Table of density of states near the Fermi level and formation energy for crystals of space group I4/mmm

For 9 crystals of space group I4/mmm I computed the density of states near the Fermi level and formation energy using r2SCAN+rVV10 as implemented in the unnamed code. The values are collected below. The mean atomic mass is determined by the formula and is not a computed result.

```
crystal       DOS within 0.2 eV of the Fermi level (states/eV per atom)  mean atomic mass (u)  formation energy (eV/atom)
Sr2Ti2P2OF2                                                        0.38                    43                      -2.685
Sr2Ti2As2OF2                                                       0.37                    53                      -2.668
Sr2Ti2Sb2OF2                                                       0.39                    63                      -2.504
Sr2Ti2Bi2OF2                                                       0.39                    83                      -2.388
CrIn2F4                                                            0.39                    51                      -2.124
Ti2CO2                                                             0.09                    28                      -1.336
LiNi8                                                              1.15                    53                       0.045
Cu8W                                                               0.44                    77                       0.211
Ni4CuSn2Sb                                                         0.60                    82                       0.272
```

I see the formation energy and the density of states near the Fermi level rising together in most cases: a crystal with a higher formation energy usually has a higher density of states near the Fermi level. An exception I find is Ti2CO2, whose formation energy (-1.336 eV/atom) is higher than that of Sr2Ti2Sb2OF2 (-2.504 eV/atom) while its density of states near the Fermi level (0.09 states/eV per atom) is lower than that of Sr2Ti2Sb2OF2 (0.39 states/eV per atom). The 5 crystals that contain fluorine have a mean formation energy of -2.474 eV/atom, the others one of -0.202 eV/atom.